The table gives band gaps of 10 crystals that contain magnesium. These are calculated values, obtained with G0W0@PBE in ABINIT. Before these calculations, the structures were relaxed with r2SCAN. Mean atomic mass is included for reference. It is derived from the formula alone.

| crystal | band gap (eV) | mean atomic mass (u) |
|---|---|---|
| Mg3Sb2 (P-3m1) | 0.551 | 63 |
| Mg2Ge (antifluorite) | 0.562 | 40 |
| CaMg2Bi2 (P-3m1) | 1.078 | 101 |
| MgPbTeSe (P3m1) | 1.406 | 110 |
| CaMg2Sb2 (P-3m1) | 1.541 | 66 |
| NaMgSb (P4/nmm) | 1.710 | 56 |
| MgZn2O3 (P3m1) | 2.634 | 34 |
| MgSe (wurtzite) | 4.026 | 52 |
| MgHCl (P6_3/mmc) | 5.585 | 20 |
| MgCl2 (Pnnm) | 7.427 | 32 |

Sorting by band gap roughly reverses the order by mean atomic mass. A larger band gap mostly means a lower mean atomic mass. The trend fails for MgPbTeSe and Mg3Sb2. Of the two, MgPbTeSe has the larger band gap, at 1.406 eV against 0.551 eV. Yet its mean atomic mass of 110 u is higher than the 63 u of Mg3Sb2.